Shown below are 9 films that contain tungsten with their work function and density of states near the Fermi level. All values were calculated with r2SCAN using the unnamed code. The calculations start from structures that had already been relaxed with PBEsol.

```
crystal           crystal structure                    film  work function (eV)  DOS within 0.2 eV of the Fermi level (states/eV per atom)
TiWSi2Ge2(110)                 F222                   6.2 Å               4.448                                                       0.53
TaWMoP3(11-20)                 P3m1                   9.7 Å               4.429                                                       0.61
TiTaWC3(11-20)                 P3m1                   9.2 Å               4.038                                                       0.34
ZrWC2(11-20)                  P-6m2                   7.6 Å               3.449                                                       0.46
RuWO4(010)                     Cmmm                  10.2 Å               5.241                                                       0.38
Ta3W5Mo2(100)                     –  8 Å, Mo at the surface               3.974                                                       1.19
Ta5Re2W5Mo3(100)                  –  8 Å, Re at the surface               4.114                                                       0.95
TaW6(001)                      C2/m                  21.1 Å               4.072                                                       0.45
TaWMo3(010)                      Cm                   4.5 Å               4.511                                                       1.05
```

The work function does not follow the density of states near the Fermi level in any clear way for these crystals. The highest density of states near the Fermi level in the table belongs to Ta3W5Mo2(100) (1.19 states/eV per atom), the lowest to TiTaWC3(11-20) (0.34 states/eV per atom).